## Computed elastic constant C12, transverse speed of sound and shear modulus for crystals that contain arsenic

For 10 crystals that contain arsenic, the elastic constant C12, transverse speed of sound and shear modulus were calculated with PET-OMAD-S+D3(BJ) using UPET. The results are tabulated below. The mean atomic mass column followed directly from each formula and was not calculated.

| crystal | C12 (GPa) | mean atomic mass (u) | transverse speed of sound (km/s) | shear modulus (GPa) |
|---|---|---|---|---|
| AlBAsN (R3m) | 86.7 | 32 | 4.54 | 89.8 |
| HfRhAs (half-Heusler) | 146.5 | 119 | 2.31 | 59.4 |
| TiRhAs (half-Heusler) | 142.1 | 75 | 2.65 | 54.9 |
| Al3AsPN (P3m1) | 71.8 | 33 | 3.38 | 37.2 |
| AlGa2As3 (I-4m2) | 28.3 | 65 | 2.75 | 37.0 |
| NaLi2As (Heusler) | 24.9 | 28 | 3.23 | 32.3 |
| Al2GaSbAs2 (I-4m2) | 28.2 | 66 | 2.66 | 32.2 |
| GaInAs2 (P-4m2) | 28.7 | 84 | 2.26 | 28.8 |
| In2AsP (P3m1) | 51.0 | 84 | 2.24 | 27.0 |
| Mg4AsBr3Cl2 (P-62m) | 43.1 | 48 | 1.77 | 10.0 |

- The transverse speed of sound mostly rose with the shear modulus across the table.
- Against this, HfRhAs had a higher shear modulus than NaLi2As (59.4 GPa and 32.3 GPa), while its transverse speed of sound was lower (2.31 km/s and 3.23 km/s).
- Of all entries, AlBAsN gave the highest shear modulus (89.8 GPa) and Mg4AsBr3Cl2 the lowest (10.0 GPa).

These calculations did not show whether all of these crystals can be made, and some exist only on paper.